Table: formation energy, volume per atom and effective hole mass of crystals of space group C2 that contain nitrogen

Runs in VASP with PBEsol gave the formation energy, volume per atom and effective hole mass of the 7 crystals of space group C2 that contain nitrogen listed in the table. Some of these crystals exist only on paper. Calculations of this kind gave no indication whether all of them can be made.

```
crystal        formation energy (eV/atom)  volume per atom (Å³)  hole mass (mₑ)
Mg3ZnC4N8                          -0.482                13.639           2.084
BaSrC4S4N4                         -0.481                19.820           1.925
NaLi2AgH8N4                        -0.369                 9.598           1.775
MgZn5Al4N8                         -0.634                12.624           1.284
Y2Sc4AlIn3N10                      -1.236                11.962           0.595
Sc6GaInN8                          -1.527                11.185           0.524
Y2ScAl2GaN6                        -1.272                11.172           0.412
```

Crystals with a higher formation energy mostly had a larger effective hole mass as well. NaLi2AgH8N4 and Mg3ZnC4N8 were one exception. Although NaLi2AgH8N4 had the higher formation energy (-0.369 eV/atom, against -0.482 eV/atom for Mg3ZnC4N8), its effective hole mass of 1.775 mₑ was smaller than the 2.084 mₑ of Mg3ZnC4N8. At the top of the range for formation energy stood NaLi2AgH8N4 with -0.369 eV/atom, and at the bottom stood Sc6GaInN8 with -1.527 eV/atom.